Below are transverse speed of sound and longitudinal speed of sound of 21 crystals that contain aluminium. None of the values is measured. They were computed in MACE 0.3.16 with MACE-MPA-0. Unlike the other columns, the mean atomic mass is taken from the formula.

```
crystal	structure	transverse speed of sound (km/s)	longitudinal speed of sound (km/s)	mean atomic mass (u)
Al2CS	I-42d	4.59	8.43	25
YAl6InO12	P1	4.08	7.73	28
Ti4CrAlN2	P-6m2	4.38	7.58	37
Al6AsP2N3	P3m1	3.80	7.51	28
TiAlCu	Imma	3.68	6.43	46
TaAl5Rh4	P4/mmm	3.35	6.19	73
BaAl2P2	P6_3/mmc	3.43	5.91	51
Al2CoAg	P4/mmm	2.81	5.60	55
Zn2Al7	P-31m	2.37	5.33	36
La3AlO6	Cm	2.95	5.26	54
ZnAlCo	half-Heusler	2.07	5.03	50
Hf3Cr2Al3	P6_3/mcm	2.54	4.74	90
Al2AsPO8	I-4	3.01	4.69	24
AlCoAg	P3m1	2.24	4.63	65
AlGa2SbN2	P3m1	2.34	4.45	53
AlIn2As3	I-4m2	2.22	4.32	80
AlGa2InSb4	P1	2.13	3.91	96
Al6Sb5As	P-62m	1.86	3.90	70
InAlSb2	P3m1	2.04	3.82	96
Al2Ga2Bi2S9	Pbam	2.27	3.76	60
AlSbO4	I-4	1.99	3.33	35
```

No crystal here exceeds Al2CS in longitudinal speed of sound, at 8.43 km/s. None falls below AlSbO4, at 3.33 km/s. Sorting by longitudinal speed of sound roughly sorts by transverse speed of sound too. The crystals with a higher longitudinal speed of sound mostly show a higher transverse speed of sound. Zn2Al7 and Al2AsPO8 form an exception. Zn2Al7 has a higher longitudinal speed of sound (5.33 km/s against 4.69 km/s). Its transverse speed of sound is lower all the same (2.37 km/s against 3.01 km/s). Of the crystals listed, 5 contain antimony. On average, their longitudinal speed of sound is 3.88 km/s. For the others it is 5.82 km/s.